Computed minimum direct gap, maximum zone-centre phonon frequency without LO shift and static permittivity for a set of crystals that contain zirconium

Using Quantum ESPRESSO at the PBEsol level, we have calculated the minimum direct gap, maximum zone-centre phonon frequency without LO shift and static permittivity of 13 crystals that contain zirconium. The results are collected in the table below. Unlike the other columns, the mean atomic mass is determined by the formula and not by calculation.

```
crystal	minimum direct gap (eV)	mean atomic mass (u)	max. phonon at Γ, no LO shift (cm⁻¹)	static relative permittivity
MgZrInIr (F-43m)	1.30	105.64	295.17	36.8
ZrCoBi (half-Heusler)	1.73	119.71	221.53	29.4
ZrGe3O8 (Cmmm)	1.87	36.43	814.96	34.5
Ba2ZrTiO6 (P4mm)	2.44	50.97	750.51	55.2
ZrHf2TiO8 (Cmmm)	2.65	52.01	789.02	56.6
ZrO2 (rutile)	3.61	41.07	768.94	36.5
ZrHfN2F2 (P-4m2)	3.65	55.95	657.15	30.6
ZrO2 (fluorite)	3.77	41.07	567.17	40.9
Li2ZrO3 (C2/c)	3.91	25.52	721.25	28.9
ZrO2 (Pca2_1)	3.98	41.07	712.05	26.2
Ca6ZrO8 (Fm-3m)	4.00	30.65	596.32	14.2
Ba2ZrSnO6 (Fm-3m)	4.16	58.06	767.04	26.4
ZrHfO4 (I-4m2)	4.29	55.62	633.51	14.1
```

The highest static permittivity in the table belongs to ZrHf2TiO8 (56.6), and the lowest to ZrHfO4 (14.1). The minimum direct gap and the static permittivity broadly move in opposite directions: where the former is larger, the latter is usually lower. Comparing ZrO2 (fluorite) with ZrCoBi illustrates a departure from the trend. With a minimum direct gap of 3.77 eV against 1.73 eV, ZrO2 (fluorite) might be expected to follow the pattern, yet its static permittivity of 40.9 is higher than the 29.4 found for ZrCoBi.